A table of films that contain arsenic with their electron affinity, ionisation energy, surface energy and band gap

In the table, 9 films that contain arsenic appear with their electron affinity, ionisation energy, surface energy and band gap. Each value was calculated with r2SCAN in GPAW.

```
crystal	crystal structure	film	electron affinity (eV)	ionisation energy (eV)	surface energy (J/m²)	band gap (eV)
Ga3AlAs4(11-20)	P3m1	10.0 Å	3.82	5.470	0.668	1.65
In2AsP(11-20)	P3m1	8.4 Å	3.86	5.466	0.557	1.60
In3As2P(100)	I-4m2	6.4 Å	4.45	5.195	0.662	0.75
Al2InSbAs2(100)	Imm2	8.4 Å	4.00	5.168	0.623	1.17
GaAs(10-10)	wurtzite	13.7 Å	3.88	5.140	0.616	1.26
In3SbAs2(100)	I-4m2	4.4 Å	3.70	5.046	0.431	1.34
TaAs(100)	I4_1md	3.5 Å	4.75	4.987	1.714	0.23
Ga3Sb2As(100)	I-4m2	6.3 Å	4.61	4.851	0.624	0.24
Ga4Sb3As(010)	Cm	10.6 Å	4.04	4.837	0.569	0.80
```

In this set, the band gap ranged from 0.23 eV for TaAs(100) to 1.65 eV for Ga3AlAs4(11-20). On the whole, the electron affinity was smaller where the band gap was larger. One exception was Ga3AlAs4(11-20). Its band gap of 1.65 eV was larger than the 1.34 eV of In3SbAs2(100), but its electron affinity of 3.82 eV was larger than the 3.70 eV of In3SbAs2(100).